# Computed transverse speed of sound, Young's modulus and maximum zone-centre phonon frequency without LO shift across crystals that contain cobalt

For 13 crystals that contain cobalt, the transverse speed of sound, Young's modulus and maximum zone-centre phonon frequency without LO shift shown below come from calculations with EAM, run in LAMMPS 22 Jul 2025.

```
crystal	structure	transverse speed of sound (km/s)	Young's modulus (GPa)	max. phonon at Γ, no LO shift (cm⁻¹)
Co10NiCu	P3m1	2.748	177.61	317.93
CoNi2Cu	I-4m2	2.906	196.42	310.28
Co2NiCu	P4/mmm	2.784	181.64	309.78
Co3Pd	P-6m2	2.431	154.23	301.04
CoNi2Cu2	R-3m	2.786	178.92	298.16
Fe2CoNi	Pmmm	2.349	124.90	296.87
FeCoNiPt	P4mm	1.907	129.29	295.65
CoCu3	Cu3Au type	2.503	146.32	289.29
CoNi2Pt	P2/m	2.221	177.06	288.89
CoNi2	CdI2 type	2.963	204.35	277.70
CoCu5AgPt	Pmm2	1.846	103.63	263.12
CoCu2Ag	Cmmm	1.844	86.33	254.53
Fe2Co3Ni2Pt7	P4mm	1.918	166.31	243.70
```

Where the transverse speed of sound is higher, the Young's modulus is mostly higher too. CoCu3 and CoNi2Pt go against this tendency. CoCu3 has the higher transverse speed of sound (2.503 km/s against 2.221 km/s), yet its Young's modulus is lower than that of CoNi2Pt: 146.32 GPa compared with 177.06 GPa. Also at odds with the tendency are Fe2CoNi and Fe2Co3Ni2Pt7. Of the two, Fe2CoNi has the higher transverse speed of sound, at 2.349 km/s against 1.918 km/s for Fe2Co3Ni2Pt7, and yet its Young's modulus of 124.90 GPa is lower than the 166.31 GPa of Fe2Co3Ni2Pt7. The 9 crystals that contain nickel have a mean Young's modulus of 170.72 GPa, the others one of 122.63 GPa.